Crystals that contain germanium: density, volume per atom and density of states near the Fermi level

For 9 crystals that contain germanium, the density, volume per atom and density of states near the Fermi level were calculated with rev-vdW-DF2 using CP2K, and the results are collected in the table below. The mean atomic mass is not a result of the calculations. It follows directly from the chemical formula.

| crystal | structure | density (g/cm³) | volume per atom (Å³) | DOS within 0.2 eV of the Fermi level (states/eV per atom) | mean atomic mass (u) |
|---|---|---|---|---|---|
| GePbAs2 | R3m | 5.613 | 31.78 | 0.153 | 107 |
| GePb | zinc blende | 6.861 | 33.86 | 0.186 | 140 |
| InGe2BiTe5 | R3m | 6.388 | 31.97 | 0.198 | 123 |
| GaGe2SbTe5 | P3m1 | 6.086 | 29.55 | 0.295 | 108 |
| SnGeSiC | Pmm2 | 5.116 | 18.78 | 0.307 | 58 |
| NiPdGe2 | P2_1/m | 8.394 | 15.35 | 0.359 | 78 |
| PtGe2 | Pnnm | 10.192 | 18.48 | 0.389 | 113 |
| Ta4Si3Ge | Pmmm | 11.396 | 16.04 | 0.424 | 110 |
| Hf2SiGe | Pmmm | 10.336 | 18.38 | 0.430 | 114 |

If the crystals are compared in pairs, the one with the higher density of states near the Fermi level usually has the smaller volume per atom. The trend does not hold everywhere. Compare Hf2SiGe and NiPdGe2, with a density of states near the Fermi level of 0.430 states/eV per atom and 0.359 states/eV per atom respectively. Although Hf2SiGe has the higher density of states near the Fermi level, its volume per atom of 18.38 Å³ is larger than the 15.35 Å³ found for NiPdGe2. The density of states near the Fermi level ranges from 0.153 states/eV per atom for GePbAs2 to 0.430 states/eV per atom for Hf2SiGe. The mean density of states near the Fermi level is 0.387 states/eV per atom among the 3 crystals that contain silicon and 0.263 states/eV per atom among the remainder.